## Gold-doped crystals: distance to the site's neighbours and change in volume per atom

These are my EAM results from LAMMPS for 12 gold-doped crystals, listing the distance to the site's neighbours and change in volume per atom of each.

```
crystal	crystal structure	defect	mean distance to neighbours (Å)	change in volume (%)
Fe2Co2Ni3Pt	P4mm	Au-doped, cell of 32 atoms	2.593	1.7
Fe2Co3Ni3	P-4m2	Au-doped, cell of 32 atoms	2.567	1.5
FeNi6Pt	Fm-3m	Au-doped, cell of 32 atoms	2.531	1.3
Cu3Pt	Cu3Au type	Au-doped, cell of 32 atoms	2.580	1.2
Cu	hcp	Au-doped, cell of 36 atoms	2.601	1.1
Fe3Ni13	P-6m2	Au-doped, cell of 48 atoms	2.552	1.0
Fe	fcc	Au-doped, cell of 27 atoms	2.604	0.9
NiPt	P4/mmm	Au-doped, cell of 32 atoms	2.637	0.6
FePd3	Cu3Au type	Au-doped, cell of 32 atoms	2.718	0.4
TaPd3	I4/mmm	Au-doped, cell of 36 atoms	2.834	0.4
Ag	hcp	Au-doped, cell of 36 atoms	2.883	-0.1
Al4Ag3	I4/mmm	Au-doped, cell of 35 atoms	2.872	-0.2
```

Crystals with a larger distance to the site's neighbours mostly have a smaller change in volume per atom, though not in every case. I'd point to Au-doped Fe2Co2Ni3Pt and Au-doped Fe3Ni13 as one exception. The distance to the site's neighbours is 2.593 Å for Au-doped Fe2Co2Ni3Pt and 2.552 Å for Au-doped Fe3Ni13, while the change in volume per atom is 1.7 % for Au-doped Fe2Co2Ni3Pt and 1.0 % for Au-doped Fe3Ni13, so the change in volume per atom of Au-doped Fe2Co2Ni3Pt is larger despite its larger distance to the site's neighbours. The 5 crystals that contain nickel have a mean change in volume per atom of 1.2 %, the others one of 0.5 %.